Band gap, energy above the bulk, electron affinity and mean nearest-neighbour distance of sheets that contain scandium

For 7 sheets that contain scandium we calculated the band gap, energy above the bulk, electron affinity and mean nearest-neighbour distance with rev-vdW-DF2, using VASP, and the results are collected in the following table.

| crystal | form | band gap (eV) | energy above the bulk (J/m²) | electron affinity (eV) | mean nearest-neighbour distance (Å) |
|---|---|---|---|---|---|
| Sc2Te2Se | single layer | 0.3 | 0.356 | 5.1 | 2.8289 |
| Sc4Te5Se | single layer | 0.5 | 0.343 | 5.1 | 2.8004 |
| ScSiTe3 | single layer | 0.6 | 0.298 | 4.9 | 2.5718 |
| ScFeCl6 | 2 layers | 0.6 | 0.207 | 6.9 | 2.4082 |
| Sc2Ge2Se5 | single layer | 0.9 | 0.287 | 5.1 | 2.7201 |
| Sc2Ge2S5 | 2 layers | 1.0 | 0.288 | 5.2 | 2.5978 |
| ScAlCl6 | single layer | 3.8 | 0.192 | 4.3 | 2.3587 |

- Of the crystals in the table, Sc2Te2Se has the highest energy above the bulk, at 0.356 J/m², and ScAlCl6 has the lowest energy above the bulk, at 0.192 J/m².
- The mean nearest-neighbour distance and the energy above the bulk mostly rise together here.
- Not every pair fits. Sc2Ge2Se5 has a mean nearest-neighbour distance of 2.7201 Å and ScSiTe3 one of 2.5718 Å, so the mean nearest-neighbour distance of Sc2Ge2Se5 is larger, but the energy above the bulk of Sc2Ge2Se5 is lower: 0.287 J/m², compared with 0.298 J/m² for ScSiTe3.
- The 3 crystals that contain tellurium have a mean energy above the bulk of 0.332 J/m², the others one of 0.243 J/m².